## Computed values for point defects in crystals that contain zirconium: substitution energy, change in volume per atom, density of states near the Fermi level and distance to the site's neighbours

Calculated substitution energy, change in volume per atom, density of states near the Fermi level and distance to the site's neighbours are given for 8 point defects in crystals that contain zirconium. The calculations were done with r2SCAN in VASP 6.6.1.

| crystal | crystal structure | defect | substitution energy (eV) | change in volume (%) | DOS within 0.4 eV of the Fermi level (states/eV per atom) | mean distance to neighbours (Å) |
|---|---|---|---|---|---|---|
| Zr2NbCN2 | Imm2 | O-doped, cell of 30 atoms | -1.6 | 0.2 | 0.3 | 2.368 |
| Zr2Ag | I4/mmm | Au-doped, cell of 27 atoms | -1.1 | -0.1 | 0.7 | 3.104 |
| Zr5Pb3 | P6_3/mcm | Sn-doped, cell of 32 atoms | -0.7 | -0.3 | 0.6 | 3.111 |
| ZrHfV4 | F-43m | Ti-doped, cell of 24 atoms | 0.2 | -0.9 | 1.9 | 3.013 |
| Zr3TiN4 | P4/mmm | C-doped, cell of 32 atoms | 1.6 | 0.6 | 0.4 | 2.241 |
| Zr3Ti2Si3 | P6_3/mcm | Ag-doped, cell of 32 atoms | 2.3 | 0.5 | 0.6 | 2.792 |
| ZrHf2N2 | R3m | H-doped, cell of 35 atoms | 3.8 | 0.0 | 0.4 | 2.333 |
| Zr2TaC2N | I4/mmm | Sn-doped, cell of 30 atoms | 5.9 | 0.3 | 0.3 | 2.319 |

The change in volume per atom and the distance to the site's neighbours tend to move in opposite directions. A larger change in volume per atom is mostly found with a smaller distance to the site's neighbours. One exception is Ag-doped Zr3Ti2Si3 compared with H-doped ZrHf2N2: Ag-doped Zr3Ti2Si3 has the larger change in volume per atom of the two (0.5 % against 0.0 %), yet its distance to the site's neighbours is larger (2.792 Å against 2.333 Å). The change in volume per atom ranges from -0.9 % for Ti-doped ZrHfV4 to 0.6 % for C-doped Zr3TiN4. Of these crystals, 4 contain nitrogen. Their mean change in volume per atom is 0.3 %. For the others, it is -0.2 %.

The defects are neutral. Their energies are given for atoms exchanged with the pure elements.